**Maximum atomic spin moments for crystals of the CsCl type**

The data cover 16 crystals of the CsCl type. Their maximum atomic spin moments were computed in GPAW 26.7.0 at the r2SCAN level. These calculations start from structures relaxed with PBE. The mean atomic mass is not a result of the calculations. It follows from the formula.

```
crystal  max. spin moment of an atom (μB)  mean atomic mass (u)
ZrV                                   2.0                 71.08
FeRh                                  3.4                 79.38
HfV                                   2.0                114.72
FePd                                  3.3                 81.13
TiCo                                  1.4                 53.40
HfCo                                  1.4                118.71
MnCd                                  4.0                 83.67
MnNi                                  3.7                 56.82
FeCo                                  3.1                 57.39
FePt                                  3.3                125.46
BeCo                                  0.6                 33.97
MnGa                                  3.5                 62.33
RuMo                                  0.7                 98.51
MnZn                                  3.6                 60.16
ZrCo                                  1.4                 75.08
TiCu                                  0.6                 55.71
```

The mean atomic mass and the maximum atomic spin moment show no clear relation in this table. MnNi and TiCu agree closely in mean atomic mass, with 56.82 u and 55.71 u. They differ clearly in maximum atomic spin moment, with 3.7 μB and 0.6 μB.